Minimum optical phonon frequency, Young's modulus and Debye temperature for crystals of space group P-31m

6 crystals of space group P-31m are listed below with their minimum optical phonon frequency, Young's modulus and Debye temperature. All values were calculated with SevenNet-l3i5 in SevenNet.

| crystal | min. optical phonon at Γ (cm⁻¹) | Young's modulus (GPa) | elastic Debye temperature (K) |
|---|---|---|---|
| Y6O | 77.9 | 21.89 | 142.93 |
| Ag2Au7 | 36.2 | 40.97 | 120.58 |
| Zr10AlIn6Sn | 42.6 | 74.11 | 230.64 |
| Sc6O | 123.0 | 113.05 | 433.20 |
| Zr10AlSi6Sn | 85.9 | 117.43 | 339.67 |
| Ag2Pd7 | 67.9 | 124.22 | 269.67 |

Sc6O has the highest minimum optical phonon frequency in the table (123.0 cm⁻¹), and Ag2Au7 has the lowest minimum optical phonon frequency (36.2 cm⁻¹). In most cases, the Debye temperature is higher where the minimum optical phonon frequency is higher. Y6O has a higher minimum optical phonon frequency than Zr10AlIn6Sn (77.9 cm⁻¹ against 42.6 cm⁻¹). Its Debye temperature is nevertheless lower: 142.93 K against 230.64 K.